**Calculated Young's modulus and elastic constant C44 for crystals of three elements**

For 9 crystals of three elements, Young's modulus and elastic constant C44 were calculated with PBE+D3(BJ) in the unnamed plane-wave code and are given in the table.

\begin{tabular}{lrrr}
\hline
crystal & structure & Young's modulus (GPa) & C44 (GPa) \\
\hline
PtSeS & P3m1 & 115.28 & 49 \\
W2TeSe3 & P-3m1 & 104.64 & 24 \\
TiSnS4 & P-3m1 & 64.29 & 12 \\
Bi3SbS6 & R-3m & 59.34 & 23 \\
LaIO & P4/nmm & 56.63 & 18 \\
Sn2Se3S & P3m1 & 51.10 & 11 \\
GaInSe3 & R3m & 45.39 & 10 \\
GaTlS2 & P-6m2 & 41.80 & 9 \\
GaInTe2 & R3m & 39.18 & 13 \\
\hline
\end{tabular}

Where the elastic constant C44 was higher, the Young's modulus was mostly higher too. The comparison of LaIO with TiSnS4 ran the other way. With 18 GPa against 12 GPa, LaIO had the higher elastic constant C44, yet its Young's modulus of 56.63 GPa was lower than the 64.29 GPa of TiSnS4.

GaInTe2 and Sn2Se3S were a further exception: GaInTe2 had the higher elastic constant C44 (13 GPa against 11 GPa), yet its Young's modulus was lower than that of Sn2Se3S (39.18 GPa against 51.10 GPa). The 3 crystals that contain gallium had a mean Young's modulus of 42.12 GPa, the others one of 75.21 GPa.